Here I collect 13 crystals that contain sulfur together with their minimum optical phonon frequency and elastic constant C11. All values come from my own PET-OMat-S calculations in UPET 0.3.1.

| crystal | structure | min. optical phonon at Γ (cm⁻¹) | C11 (GPa) |
|---|---|---|---|
| Co2SeS | P-6m2 | 82 | 171.94 |
| Sc2SeS | R-3m | 156 | 137.53 |
| NaSmS2 | P4/mmm | 68 | 96.37 |
| SrAg2S2 | P-3m1 | 59 | 92.06 |
| BeHgS2 | P3m1 | 64 | 84.78 |
| AuBiS2 | R-3m | 43 | 76.73 |
| Na2AlGaS4 | I-4 | 91 | 73.27 |
| CuHgSeS | P3m1 | 22 | 71.92 |
| Ge4SnTe4S | R3m | 31 | 68.10 |
| Zn5Hg2Te6S | R3m | 16 | 62.68 |
| MgPbS2 | P3m1 | 39 | 51.89 |
| ZnPb2SeS2 | P-3m1 | -53 | 50.81 |
| K8SeS3 | Pm-3m | 64 | 30.46 |

Of the crystals in the table, Sc2SeS has the highest minimum optical phonon frequency (156 cm⁻¹) and ZnPb2SeS2 the lowest (-53 cm⁻¹). Broadly, I see elastic constant C11 and minimum optical phonon frequency rising and falling together here, in the sense that a higher elastic constant C11 tends to come with a higher minimum optical phonon frequency. Compare CuHgSeS and K8SeS3. The elastic constant C11 is 71.92 GPa for CuHgSeS and 30.46 GPa for K8SeS3, the minimum optical phonon frequency 22 cm⁻¹ and 64 cm⁻¹. Here the crystal with the higher elastic constant C11 has the lower minimum optical phonon frequency, contrary to the trend. Here is another case that does not fit. Compared with Na2AlGaS4, SrAg2S2 has the higher elastic constant C11, 92.06 GPa against 73.27 GPa, and still its minimum optical phonon frequency is lower: 59 cm⁻¹ as opposed to 91 cm⁻¹. Negative numbers in the frequency column are not physical frequencies below zero. They stand for imaginary frequencies, and these indicate that the structure is unstable in this form.